## Data brief on crystals that contain gallium: Young's modulus, Debye temperature and band gap

For 10 crystals that contain gallium, I give the Young's modulus, Debye temperature and band gap below. These are calculated values, obtained with PBEsol as implemented in GPAW 26.7.0.

| crystal | Young's modulus (GPa) | elastic Debye temperature (K) | band gap (eV) |
|---|---|---|---|
| ZnBeGaCuS4 (I-4) | 108 | 413.3 | 1.9 |
| GaAl3As4 (Pmm2) | 101 | 364.9 | 1.3 |
| Li2Ga2TeSe3 (Fmm2) | 40 | 213.9 | 0.8 |
| AlGa4As5 (I-4) | 104 | 336.9 | 0.7 |
| Ga4SiGeSe2 (I-4) | 83 | 302.4 | 0.6 |
| LuGaIn2 (P4/mmm) | 84 | 224.3 | 0.0 |
| AlGaCu (half-Heusler) | 122 | 383.6 | 0.0 |
| LiGaGe (half-Heusler) | 93 | 361.1 | 0.0 |
| KGaIn2 (F-43m) | 8 | 82.7 | 0.0 |
| AlGaAu (half-Heusler) | 83 | 234.2 | 0.0 |

Crystals with a higher Debye temperature mostly have a higher Young's modulus as well, though not in every case. Compare Ga4SiGeSe2 with LuGaIn2: Ga4SiGeSe2 has the higher Debye temperature (302.4 K versus 224.3 K), but a Young's modulus (83 GPa) that is lower than that of LuGaIn2 (84 GPa).